## Effective hole mass and band gap of crystals of space group I-4

We begin with a table of 6 crystals of space group I-4 and their effective hole mass and band gap. The values come from calculations with PBEsol, carried out in CP2K. Before these calculations, the structures had been relaxed with another method, PBE. Unlike the other columns, the mean atomic mass does not come from the calculations but from the formula of each crystal.

| crystal | mean atomic mass (u) | hole mass (mₑ) | band gap (eV) |
|---|---|---|---|
| SrCaWMoO8 | 45 | 2.373 | 3.6 |
| ScZr2TaO8 | 45 | 1.699 | 3.6 |
| LuTaSi2O8 | 45 | 1.523 | 3.3 |
| ZrHfTiGeO8 | 43 | 2.119 | 3.2 |
| ScZrTiTaO8 | 41 | 1.664 | 2.7 |
| Ga2CdS4 | 54 | 0.487 | 1.9 |

Crystals with a larger effective hole mass tend to have a larger band gap as well. We should not read too much into this tendency. For ZrHfTiGeO8 the effective hole mass is 2.119 mₑ and for ScZr2TaO8 it is 1.699 mₑ, so ZrHfTiGeO8 has the larger effective hole mass. Its band gap, however, is smaller, at 3.2 eV against 3.6 eV.

Measured band gaps are usually larger than those calculated with PBEsol.